Computed density, formation energy and mean nearest-neighbour distance for crystals of space group Amm2 that contain iridium

Using PBEsol in GPAW, we calculated the density, formation energy and mean nearest-neighbour distance of 10 crystals of space group Amm2 that contain iridium, and the results are listed below.

| crystal | density (g/cm³) | formation energy (eV/atom) | mean nearest-neighbour distance (Å) |
|---|---|---|---|
| Ni2Ir4Ge3 | 15.166 | -0.12 | 2.482 |
| PtIrRuMo3 | 14.742 | -0.14 | 2.709 |
| Mn5Ir2Mo | 13.055 | -0.13 | 2.471 |
| Nb2Co5Ir | 11.470 | -0.29 | 2.492 |
| Ti2Co5Ir | 10.361 | -0.32 | 2.476 |
| Ni3Pd2IrSi3 | 9.954 | -0.63 | 2.323 |
| TiNbAl3IrRu4 | 9.710 | -0.68 | 2.560 |
| Ga12CoIr3 | 9.055 | -0.35 | 2.417 |
| IrWO5 | 8.385 | -1.44 | 1.885 |
| Ga12Co3Ir | 7.897 | -0.33 | 2.360 |

Crystals with a higher density tend to have a higher formation energy as well, though there are exceptions. Counterexample: TiNbAl3IrRu4, density 9.710 g/cm³, formation energy -0.68 eV/atom, against Ga12Co3Ir, density 7.897 g/cm³, formation energy -0.33 eV/atom. The density is higher for TiNbAl3IrRu4, the formation energy lower. Of all entries, Ni2Ir4Ge3 has the highest formation energy at -0.12 eV/atom, and IrWO5 has the lowest formation energy at -1.44 eV/atom.